## Crystals that contain silicon: calculated minimum direct gaps

The following table gives minimum direct gaps for 14 crystals that contain silicon. The values were obtained with HSEsol, as implemented in VASP. Structural relaxation was done separately, with PBEsol, before these calculations. The column with the mean atomic mass follows from the formula alone.

```
crystal            mean atomic mass (u)  minimum direct gap (eV)
NaScSi2O6 (C2/c)                  22.01                      7.0
YScSi2O7 (C2)                     27.46                      6.7
K2Si2O5 (I4_1/a)                  23.82                      6.1
SiC (zinc blende)                 20.05                      5.7
Mg4SiSnO8 (I-4)                   26.57                      4.5
SnSiO4 (P-42_1m)                  35.13                      3.9
Zr3Si3N8 (P-6)                    33.57                      3.2
TiSiC2 (P6_3mc)                   24.99                      1.7
ZrSiC2 (P3m1)                     35.83                      1.2
Si3Ge (P-4m2)                     39.22                      1.1
RuSi (P2_13)                      64.58                      0.9
Si3GeSn2 (I-4m2)                  65.72                      0.8
Si5GeSn2 (Cmm2)                   56.31                      0.7
SiGe7 (P3m1)                      67.06                      0.6
```

In general, the mean atomic mass is lower where the minimum direct gap is larger. YScSi2O7 does not follow this tendency: its minimum direct gap is larger than that of SiC (6.7 eV compared with 5.7 eV), yet its mean atomic mass is higher (27.46 u compared with 20.05 u). Averaged over the 5 crystals that contain oxygen, the minimum direct gap is 5.6 eV, compared with 1.8 eV for the rest. The largest minimum direct gap belongs to NaScSi2O6 (7.0 eV). The smallest belongs to SiGe7 (0.6 eV). Calculations of this kind cannot tell whether each of these crystals can be prepared, and some of them exist only on paper.